Summary of minimum direct gap, density and mean nearest-neighbour distance for crystals that contain indium

The table below lists the minimum direct gap, density and mean nearest-neighbour distance of 8 crystals that contain indium, calculated at the r2SCAN level with VASP 6.6.1. Unlike the other columns, the mean atomic mass is fixed by the formula and not calculated.

| crystal | structure | mean atomic mass (u) | minimum direct gap (eV) | density (g/cm³) | mean nearest-neighbour distance (Å) |
|---|---|---|---|---|---|
| AlGaIn2N4 | Pm | 47.80 | 1.04 | 6.006 | 1.9645 |
| Sc3InO6 | Pm | 34.57 | 3.31 | 4.548 | 2.0633 |
| ScGaIn2N4 | C2/m | 50.04 | 1.71 | 7.157 | 2.2177 |
| Y3Sc2In3N8 | Cm | 50.82 | 1.64 | 6.427 | 2.3211 |
| Al3In2As4P | Imm2 | 64.12 | 1.57 | 4.362 | 2.4772 |
| InAgS2 | P-4m2 | 71.70 | 0.64 | 4.855 | 2.5033 |
| InAgAsCl | P3m1 | 83.27 | 0.73 | 4.925 | 2.5537 |
| In4CdP4Se | R3m | 77.46 | 0.87 | 4.889 | 2.5539 |

The density ranges from 4.362 g/cm³ for Al3In2As4P to 7.157 g/cm³ for ScGaIn2N4. The density shows no clear dependence on the mean nearest-neighbour distance in these results. Averaged over the 3 crystals that contain nitrogen, the density is 6.530 g/cm³. For the others the mean is 4.716 g/cm³.